For 9 crystals that contain oxygen, the effective electron mass, volume per atom and density were calculated with PBE using GPAW 26.7.0, and the results are collected in the table below. Note the mean atomic mass column: it comes straight from the formula rather than from the calculations. Not all of these crystals are necessarily obtainable in practice. Some exist only on paper, and calculations like these cannot settle the question.

```
crystal    structure  electron mass (mₑ)  volume per atom (Å³)  density (g/cm³)  mean atomic mass (u)
MgPb2TeO6      Fm-3m                0.46                 13.09            8.403                 66.23
BaZr2PbO6     P4/mmm                0.90                 14.83            6.977                 62.30
Na3BiO4         P2/c                0.37                 13.61            5.214                 42.74
Mg3CdO4        Pm-3m                0.25                 10.91            4.742                 31.17
SnSiO4            P2                0.53                 15.83            3.685                 35.13
SnO2          P6_222                0.36                 23.10            3.611                 50.24
SiGe2SnO8         P1                0.54                 16.37            3.551                 35.00
SiGe3O8         P3m1                0.38                 20.70            2.501                 31.16
K5Na3O4        P-43m                0.37                 19.85            2.290                 27.37
```

SnO2 has the largest volume per atom in the table, at 23.10 Å³, whereas the smallest volume per atom belongs to Mg3CdO4, at 10.91 Å³. Crystals with a higher density tend to have a smaller volume per atom, although the trend is not perfect.

Compare BaZr2PbO6 with Mg3CdO4: BaZr2PbO6 has the higher density (6.977 g/cm³ against 4.742 g/cm³) but the larger volume per atom (14.83 Å³ against 10.91 Å³). Density is the mean atomic mass divided by the volume per atom. For BaZr2PbO6 the volume per atom is larger than for Mg3CdO4, but the mean atomic mass is higher as well (62.30 u against 31.17 u), and this is enough to make BaZr2PbO6 the denser of the two. SnO2 and K5Na3O4 also go against the trend. The density of SnO2 is higher than that of K5Na3O4 (3.611 g/cm³ and 2.290 g/cm³ respectively), but the volume per atom of SnO2, at 23.10 Å³, is larger than the 19.85 Å³ found for K5Na3O4. Why is SnO2 denser than K5Na3O4 despite its larger volume per atom? Its atoms are heavier on average, 50.24 u compared with 27.37 u, and density is the mean atomic mass divided by the volume per atom. Although the density of SnO2 (3.611 g/cm³) is almost equal to that of SiGe2SnO8 (3.551 g/cm³), their volumes per atom differ clearly, at 23.10 Å³ and 16.37 Å³.